This exercise uses 20 crystals of four elements. Their maximum zone-centre phonon frequency without LO shift, effective hole mass, mean nearest-neighbour distance and formation energy come from calculations with PBEsol in VASP.

| crystal | structure | max. phonon at Γ, no LO shift (cm⁻¹) | hole mass (mₑ) | mean nearest-neighbour distance (Å) | formation energy (eV/atom) |
|---|---|---|---|---|---|
| SiGeN2O | Cm | 979.43 | 1.754 | 1.712 | -1.22 |
| GaInBN3 | Imm2 | 890.17 | 0.352 | 1.834 | -0.25 |
| Al2GaInN4 | P-42m | 667.09 | 0.482 | 1.945 | -0.86 |
| Mg2TiGeO6 | C2/m | 709.21 | 0.974 | 1.947 | -2.56 |
| Ca2SiGeO6 | Fm-3m | 895.59 | 0.878 | 1.953 | -2.66 |
| ZrHf2TiO8 | I-42m | 731.98 | 1.544 | 1.972 | -3.49 |
| MgTaNbO6 | P4_2nm | 865.23 | 1.969 | 1.988 | -2.89 |
| TiSnPb2O6 | I4mm | 779.79 | 0.613 | 2.076 | -1.94 |
| Li5GaTeN2 | P4/mmm | 792.95 | 0.576 | 2.096 | -0.51 |
| LuCuIN | P3m1 | 577.86 | 0.506 | 2.157 | -0.92 |
| Be4CdSe2S3 | R3m | 635.58 | 0.645 | 2.172 | -0.80 |
| Ba2TaAsO6 | Fm-3m | 777.77 | 0.326 | 2.190 | -2.60 |
| AlGaAg2S4 | I-42m | 437.95 | 0.406 | 2.334 | -0.61 |
| AlGaAsP | Pmc2_1 | 429.63 | 0.266 | 2.382 | -0.42 |
| Zn3Hg2SeS4 | I-4m2 | 308.05 | 0.151 | 2.408 | -0.53 |
| Li2Be2SbAs | P-6m2 | 643.13 | 0.310 | 2.487 | -0.26 |
| ZnBeHgTe3 | P3m1 | 460.33 | 0.153 | 2.564 | -0.23 |
| Zr4PdPt3Ge4 | P-43m | 241.23 | 0.429 | 2.646 | -0.98 |
| MgZnCd2Te4 | P3m1 | 266.61 | 0.233 | 2.738 | -0.47 |
| Na3CaYSe4 | P-43m | 262.65 | 1.129 | 2.792 | -1.23 |

The mean nearest-neighbour distance and the maximum zone-centre phonon frequency without LO shift mostly move in opposite ways. A crystal with a larger mean nearest-neighbour distance usually has a lower maximum zone-centre phonon frequency without LO shift. Compare Li5GaTeN2 and Al2GaInN4. The mean nearest-neighbour distance is larger for Li5GaTeN2, 2.096 Å against 1.945 Å. Still, the maximum zone-centre phonon frequency without LO shift of Li5GaTeN2 is higher, 792.95 cm⁻¹ against 667.09 cm⁻¹. Another exception is MgTaNbO6 compared with Mg2TiGeO6. Its mean nearest-neighbour distance is larger: 1.988 Å, while Mg2TiGeO6 has 1.947 Å. Still, its maximum zone-centre phonon frequency without LO shift of 865.23 cm⁻¹ is higher than the 709.21 cm⁻¹ of Mg2TiGeO6. 3 crystals in the table contain zinc. Their mean maximum zone-centre phonon frequency without LO shift is 345.00 cm⁻¹. The other crystals have a mean maximum zone-centre phonon frequency without LO shift of 665.72 cm⁻¹. Of all the crystals, SiGeN2O has the highest maximum zone-centre phonon frequency without LO shift. It is 979.43 cm⁻¹. At the other end stands Zr4PdPt3Ge4, with 241.23 cm⁻¹. Whether all of these crystals can be made is not shown by calculations of this kind. Some exist only on paper.